## Table of density of states near the Fermi level, mean nearest-neighbour distance, degree of spin polarisation near the Fermi level and net spin moment per atom for crystals of three elements

This table holds 6 crystals of three elements. Each row gives the density of states near the Fermi level, mean nearest-neighbour distance, degree of spin polarisation near the Fermi level and net spin moment per atom, calculated with PBE in VASP.

| crystal | structure | DOS within 0.2 eV of the Fermi level (states/eV per atom) | mean nearest-neighbour distance (Å) | degree of spin polarisation (%) | net moment per atom (μB) |
|---|---|---|---|---|---|
| FeCoB2 | I-4m2 | 0.52 | 1.96 | 47.0 | 0.41 |
| Fe3CoB4 | Pm | 0.70 | 1.96 | 71.2 | 0.43 |
| Ta2CrN3 | P-6 | 0.39 | 2.06 | 71.5 | 0.20 |
| Fe2Co3Pt2 | I4/mmm | 1.07 | 2.56 | 68.0 | 1.62 |
| InCoCu | P6_3/mmc | 0.65 | 2.57 | 39.0 | 0.39 |
| Zn2CoAu | P4/mmm | 0.46 | 2.58 | 20.0 | 0.05 |

Crystals with a higher density of states near the Fermi level mostly have a larger net spin moment per atom as well. An exception is InCoCu against FeCoB2. Its density of states near the Fermi level is higher (0.65 states/eV per atom against 0.52 states/eV per atom), yet its net spin moment per atom is smaller (0.39 μB against 0.41 μB).